### Exercise: c-axis Drude plasma energy and c-axis product of resistivity and mean free path of crystals that contain silver

Below are 10 crystals that contain silver. Their c-axis Drude plasma energy and c-axis product of resistivity and mean free path were computed at the r2SCAN level with the unnamed code. The mean atomic masses require no calculation. They are taken from the formulas.

| crystal | c-axis Drude plasma energy (eV) | c-axis product of resistivity and mean free path (×10⁻¹⁶ Ω m²) | mean atomic mass (u) |
|---|---|---|---|
| InAgAu2 (I-4m2) | 6.91 | 12.6 | 154.16 |
| Ga2Cu3Ag (P3m1) | 7.88 | 10.0 | 72.99 |
| TiIn2Ag (P3m1) | 1.60 | 68.6 | 96.34 |
| AgMo (P4/nmm) | 5.34 | 10.5 | 101.91 |
| AgO (P4_2/mmc) | 4.05 | 12.6 | 61.93 |
| TiGa2Ag (P3m1) | 2.52 | 20.9 | 73.80 |
| InCuAg2 (I4/mmm) | 8.64 | 9.0 | 98.53 |
| TaAl3Ag2 (P4mm) | 3.88 | 19.2 | 79.61 |
| Ag2AuSb (P3m1) | 7.37 | 12.3 | 133.62 |
| LiAgGe (P6_3/mmc) | 7.63 | 9.0 | 62.48 |

Look at the column for the c-axis Drude plasma energy. Its largest entry, 8.64 eV, is that of InCuAg2. Its smallest entry, 1.60 eV, is that of TiIn2Ag. Compare any two crystals in the table. In most cases, the one with the larger c-axis product of resistivity and mean free path has the lower c-axis Drude plasma energy. An example against the trend is InAgAu2 compared with AgMo. With 12.6 ×10⁻¹⁶ Ω m² against 10.5 ×10⁻¹⁶ Ω m², InAgAu2 has the larger c-axis product of resistivity and mean free path. Its c-axis Drude plasma energy, however, is higher: 6.91 eV against 5.34 eV.